Here are 12 crystals that contain antimony, each with its effective electron mass, density and effective hole mass. None of these numbers is measured. They come from r2SCAN calculations that I ran in VASP 6.6.1.

| crystal | structure | electron mass (mₑ) | density (g/cm³) | hole mass (mₑ) |
|---|---|---|---|---|
| ZrTi3Co4Sb4 | P-43m | 1.91 | 7.7 | 1.22 |
| ZrTiCo2Sb2 | P-4m2 | 1.81 | 7.8 | 1.13 |
| Al4SbAsP2 | I-42m | 0.28 | 3.3 | 0.29 |
| B4SbP3 | I-42m | 0.30 | 4.1 | 0.26 |
| B5SbAs4 | R3m | 0.29 | 5.4 | 0.26 |
| Al5GaSb5As | Pmm2 | 0.17 | 4.4 | 0.26 |
| Al3Ga3SbAs3P2 | Cm | 0.21 | 4.2 | 0.26 |
| Al5Sb4As | Cm | 0.33 | 4.1 | 0.22 |
| Al2Ga2SbAs3 | Cmm2 | 0.10 | 4.6 | 0.17 |
| Al3GaIn2Sb5As | Cm | 0.06 | 4.9 | 0.12 |
| Zn2SiGeSb4 | Pc | 0.22 | 5.3 | 0.10 |
| AlIn2Sb3 | I-4m2 | 0.04 | 5.2 | 0.09 |

ZrTiCo2Sb2 has the highest density here (7.8 g/cm³), while Al4SbAsP2 sits at the other end with 3.3 g/cm³. The density tells me little about the effective electron mass here. The two do not seem to be related in any clear way. The 7 crystals that contain aluminium average 4.4 g/cm³ in density. The remaining ones average 6.1 g/cm³.